Computed density of states near the Fermi level, maximum atomic spin moment and degree of spin polarisation near the Fermi level across crystals that contain gold

The table below lists the calculated density of states near the Fermi level, maximum atomic spin moment and degree of spin polarisation near the Fermi level of 9 crystals that contain gold. All values were obtained with PBEsol in Quantum ESPRESSO. These calculations start from structures that had previously been relaxed with PBE.

```
crystal                DOS within 0.2 eV of the Fermi level (states/eV per atom)  max. spin moment of an atom (μB)  degree of spin polarisation (%)
VAu4 (I4/m)                                                                 1.01                              1.88                            69.53
MnAu4 (I4/m)                                                                0.33                              4.05                             8.35
MnAuSn (half-Heusler)                                                       0.29                              4.02                            31.95
Ni5Au3 (I4/mmm)                                                             1.58                              0.65                            76.64
MnAuSi (half-Heusler)                                                       0.21                              3.81                            92.03
CdNiAu3Se4 (P-43m)                                                          0.74                              0.46                             4.13
MnAuSb (half-Heusler)                                                       0.46                              4.21                            32.37
CrAu4 (I4/m)                                                                0.50                              3.54                            28.49
Fe2Co2Au3 (I4mm)                                                            1.01                              2.87                            69.13
```

The maximum atomic spin moment and the density of states near the Fermi level tend to move in opposite directions: a larger maximum atomic spin moment usually comes with a lower density of states near the Fermi level. Against this trend, MnAuSb has a larger maximum atomic spin moment than MnAuSi (4.21 μB versus 3.81 μB), and still the density of states near the Fermi level of MnAuSb is higher: 0.46 states/eV per atom against 0.21 states/eV per atom. At the upper end of the maximum atomic spin moment column stands MnAuSb with 4.21 μB. At the lower end stands CdNiAu3Se4 with 0.46 μB.